The table below lists the mean nearest-neighbour distance and maximum zone-centre phonon frequency without LO shift of 15 crystals of space group R-3, all calculated with r2SCAN in the unnamed plane-wave code.

```
crystal    mean nearest-neighbour distance (Å)  max. phonon at Γ, no LO shift (cm⁻¹)
Na2MgC2O6                                 1.55                               1451.00
LiTaO3                                    1.95                                792.98
KTaO3                                     2.07                                791.13
Y2CdSiO6                                  1.93                                738.35
ZnGeO3                                    1.90                                707.99
La2AlInO6                                 2.03                                705.09
SrHfO3                                    2.13                                665.14
HfZnF6                                    2.00                                651.47
RbSbF6                                    2.03                                638.40
ZnSnO3                                    2.03                                632.90
LiAuF6                                    1.92                                626.97
RbBiF6                                    2.12                                552.82
CdPbO3                                    2.17                                547.30
MgTiSe3                                   2.57                                301.63
NbGaBr6                                   2.60                                210.45
```

For mean nearest-neighbour distance, the extremes are NbGaBr6 at 2.60 Å and Na2MgC2O6 at 1.55 Å, the former being the largest and the latter the smallest in the set. Maximum zone-centre phonon frequency without LO shift and mean nearest-neighbour distance broadly run against each other here: a higher maximum zone-centre phonon frequency without LO shift usually comes with a smaller mean nearest-neighbour distance. KTaO3 goes against this: its maximum zone-centre phonon frequency without LO shift is higher than that of LiAuF6 (791.13 cm⁻¹ against 626.97 cm⁻¹), yet its mean nearest-neighbour distance is larger (2.07 Å against 1.92 Å).